The following table contains calculated values: the bulk modulus, mean nearest-neighbour distance and shear modulus of 6 crystals that contain tungsten, obtained with optB88-vdW in VASP.

```
crystal   structure  bulk modulus (GPa)  mean nearest-neighbour distance (Å)  shear modulus (GPa)
IrW            Pmma              333.98                                 2.74                182.7
Co3W     Cu3Au type              278.26                                 2.54                150.6
TaW2Mo      Heusler              267.27                                 2.78                110.4
TaNbW2      Heusler              244.68                                 2.80                 80.2
TiTaW2      Heusler              221.16                                 2.78                 58.8
WSiGe          I4mm              186.07                                 2.65                146.1
```

IrW shows the highest bulk modulus in the table (333.98 GPa), while the lowest belongs to WSiGe (186.07 GPa). As the bulk modulus increases, the shear modulus mostly increases too. TaNbW2 and WSiGe form an exception: with bulk modulus values of 244.68 GPa and 186.07 GPa, the shear modulus of TaNbW2 (80.2 GPa) is lower than that of WSiGe (146.1 GPa).